The table lists ionisation energy, band gap and electron affinity for 10 films with (010) faces. I calculated every value with HSE06, running VASP. For the geometries, I used structures relaxed with r2SCAN.

```
crystal           crystal structure    film  ionisation energy (eV)  band gap (eV)  electron affinity (eV)
TiGeO4(010)                    Cmmm  12.9 Å                   8.867           2.89                    5.98
V2CdO6(010)                    C2/m   5.4 Å                   8.657           4.16                    4.50
PbO2(010)                      Pbcn   8.9 Å                   8.496           1.36                    7.14
NbVO5(010)                       Cm   9.3 Å                   7.710           3.06                    4.65
V2O5(010)                      Pmmn  17.5 Å                   7.620           2.39                    5.23
Mg5ZnO6(010)                   Cmmm   6.3 Å                   5.473           3.78                    1.69
Sc2Ge2Te4Se(010)                 Cm   8.6 Å                   5.240           1.60                    3.64
Sc2GeTe3Se(010)                Imm2  11.6 Å                   4.885           1.01                    3.87
ScOF(010)                    P2_1/c   5.1 Å                   4.707           3.52                    1.18
YScInN3(010)                   Imm2   4.7 Å                   4.349           2.36                    1.99
```

There is a tendency for a higher ionisation energy to come with a larger electron affinity. Compare V2CdO6(010) with V2O5(010). The ionisation energy of V2CdO6(010) is higher (8.657 eV against 7.620 eV), and still its electron affinity of 4.50 eV is smaller than that of V2O5(010), which is 5.23 eV.